Calculations with PBEsol in VASP gave the formation energy and density of 12 crystals of space group C222 shown in the table. The mean atomic mass listed for each crystal follows directly from its formula.

| crystal | formation energy (eV/atom) | density (g/cm³) | mean atomic mass (u) |
|---|---|---|---|
| AuPdBi4Sb4 | -0.026 | 10.1 | 162.6 |
| CoAuSn8 | -0.133 | 8.6 | 120.6 |
| CoNiSn8 | -0.141 | 8.1 | 106.7 |
| CoAgSn8 | -0.075 | 8.0 | 111.6 |
| CoCuSn8 | -0.075 | 7.9 | 107.2 |
| Be2CdTe3 | -0.156 | 6.1 | 85.5 |
| AlIn2Sb3 | -0.082 | 5.3 | 103.7 |
| Al8CoCu3 | -0.244 | 4.5 | 38.8 |
| ScNb2AlO8 | -3.006 | 4.4 | 32.1 |
| SnC2O6 | -0.918 | 3.7 | 26.5 |
| TiSn2O6 | -1.891 | 3.2 | 42.4 |
| AlSi2Se6 | -0.179 | 3.2 | 61.9 |

A higher mean atomic mass mostly goes with a higher formation energy. CoAuSn8 departs from the tendency relative to CoCuSn8: mean atomic mass 120.6 u against 107.2 u, formation energy -0.133 eV/atom against -0.075 eV/atom. Its formation energy is thus lower although its mean atomic mass is higher. The highest formation energy in the table is that of AuPdBi4Sb4 (-0.026 eV/atom), the lowest that of ScNb2AlO8 (-3.006 eV/atom).